**Computed band gaps for crystals of space group Imma that contain tin**

Calculation setup: PBE, code VASP. The table gives band gaps for 9 crystals of space group Imma that contain tin. All calculations use structures relaxed previously with PBEsol. The average atomic mass column is taken from the chemical formula, not computed.

| crystal | band gap (eV) | mean atomic mass (u) |
|---|---|---|
| Mg2SnO4 | 2.800 | 33 |
| BaGe2SnO7 | 0.958 | 47 |
| BaSnO3 | 0.927 | 61 |
| Ge2SnN4 | 0.793 | 46 |
| SnSeS | 0.353 | 77 |
| ZnCdSnO4 | 0.270 | 51 |
| Si2Sn | 0.000 | 58 |
| TiSnSe4 | 0.000 | 80 |
| InSn | 0.000 | 117 |

- There is an inverse tendency between band gap and mean atomic mass. Where the band gap is larger, the mean atomic mass is mostly lower.
- BaSnO3 goes against this: its band gap is larger than that of ZnCdSnO4 (0.927 eV against 0.270 eV), yet its mean atomic mass is higher (61 u against 51 u).
- The 4 crystals that contain oxygen have a mean band gap of 1.239 eV, the rest a mean of 0.229 eV.

Expect the PBE band gaps to be smaller than experiment, as is usual for this method.